Listed below are work function, mean nearest-neighbour distance and density of states near the Fermi level of 21 films that contain gallium. Every value was calculated with PBEsol using GPAW.

| crystal | crystal structure | film | work function (eV) | mean nearest-neighbour distance (Å) | DOS within 0.2 eV of the Fermi level (states/eV per atom) |
|---|---|---|---|---|---|
| VGaC2(11-20) | P3m1 | 8.4 Å | 4.179 | 1.88 | 0.4 |
| Ga3Co(100) | P4_2/mnm | 15.5 Å | 4.530 | 2.35 | 0.5 |
| Ga4Ni3(001) | C2/m | 13.7 Å | 4.437 | 2.38 | 0.5 |
| ZnAlGa2Co4(110) | – | 8 Å, Zn at the surface | 4.904 | 2.42 | 0.9 |
| Li2GaRh(110) | F-43m | 6.3 Å | 3.728 | 2.50 | 0.2 |
| ZnAl2Ga2Pt(010) | R3m | 8.4 Å | 4.473 | 2.51 | 0.5 |
| Ga5W2(100) | P4/mbm | 4.5 Å | 4.392 | 2.51 | 0.4 |
| Li2GaPd(110) | F-43m | 8.5 Å | 3.915 | 2.54 | 0.4 |
| Li2GaPt(110) | F-43m | 4.2 Å | 3.507 | 2.54 | 0.3 |
| Mn2Ga5(100) | P4/mbm | 13.0 Å | 4.260 | 2.56 | 0.4 |
| GaRu2Bi(001) | P2_1 | 15.2 Å | 4.311 | 2.57 | 1.0 |
| MnGa(110) | P4/mmm | 15.1 Å | 4.619 | 2.59 | 0.6 |
| GaAu(001) | – | 13 Å, Ga at the surface | 4.364 | 2.60 | 0.3 |
| NbGa3(100) | I4/mmm | 7.5 Å | 4.485 | 2.66 | 0.5 |
| Li3Ga2(10-11) | R-3m | 10.9 Å | 3.072 | 2.66 | 0.3 |
| Ta3Ga2(100) | P4/mbm | 3.4 Å | 4.500 | 2.69 | 1.0 |
| Ga2Te3(11-20) | R-3m | 6.1 Å | 4.871 | 2.71 | 0.5 |
| AlGa2Bi3(100) | I-4m2 | 6.7 Å | 4.434 | 2.74 | 0.2 |
| SrAl2Ga2(010) | Imm2 | 6.7 Å | 3.921 | 2.76 | 0.5 |
| YGa3(111) | Cu3Au type | 12.2 Å | 3.954 | 2.89 | 0.4 |
| Ca3GaAg2(001) | – | 14 Å, Ga at the surface | 3.225 | 2.91 | 0.6 |

Here, knowing the mean nearest-neighbour distance of a crystal says little about its work function.